# Calculated density and formation energy of crystals that contain antimony

The table below lists the density and formation energy of 15 crystals that contain antimony, calculated with PBEsol in VASP 6.6.1.

```
crystal        structure  density (g/cm³)  formation energy (eV/atom)
MnZnSb2           P4/nmm             7.36                      0.2047
MgGeSb2            I-42d             4.53                     -0.0319
BiSb            wurtzite             6.89                      0.1616
Li4Sb3Br3             Cm             3.78                     -0.8430
Sc2Al2GaSb5           Cm             4.38                     -0.1878
Fe3Ag3Sb2           P4mm             9.49                      0.1351
Ca12Bi2Sb3PO3       Fmm2             4.31                     -1.6499
AlGaSb3As           Imm2             5.16                      0.0988
Cd4Sb2Se           P-6m2             5.53                     -0.0222
Na2YBiSb          P4/nmm             5.41                     -0.2522
Al6Sb2As3P          P31m             3.75                     -0.3231
AlGaIn3Sb5            Cm             5.41                     -0.0833
GaB2SbN2              Cm             4.49                     -0.4316
In2BSb2P           I-4m2             5.59                      0.2082
AlIn7Sb2P6            Pm             4.88                     -0.1579
```

There is a general tendency for the density to be higher in crystals with a higher formation energy. Not every pair follows the trend, however. MgGeSb2 has a higher formation energy than Na2YBiSb, with -0.0319 eV/atom compared with -0.2522 eV/atom, but its density of 4.53 g/cm³ is lower than the 5.41 g/cm³ of Na2YBiSb.